Here we look at 6 crystals of two elements. Their effective electron mass and band gap were calculated in PySCF with LDA, and the table below shows the results. All calculations start from structures that were relaxed with r2SCAN+D3(BJ) in a previous step. Unlike the other columns, the mean atomic mass was not calculated but simply follows from the formula of each crystal.

| crystal | electron mass (mₑ) | mean atomic mass (u) | band gap (eV) |
|---|---|---|---|
| HgCl2 (Cmc2_1) | 0.50 | 90.50 | 2.5 |
| SnBr4 (P2_1/c) | 0.52 | 87.67 | 2.3 |
| BiI3 (R-3) | 0.54 | 147.42 | 2.3 |
| HgBr2 (Cmc2_1) | 0.36 | 120.13 | 2.0 |
| HgI2 (Cmc2_1) | 0.72 | 151.46 | 1.9 |
| Sb2S3 (C2/m) | 0.26 | 67.94 | 0.9 |

As for the band gap, the two ends of the range are marked by HgCl2 with 2.5 eV and by Sb2S3 with 0.9 eV. Knowing the effective electron mass of a crystal here tells you little about its band gap, since the two show no clear connection. A useful series is HgCl2 2.5 eV, HgBr2 2.0 eV, HgI2 1.9 eV. Only one element changes, moving down a group, and the band gap decreases every time.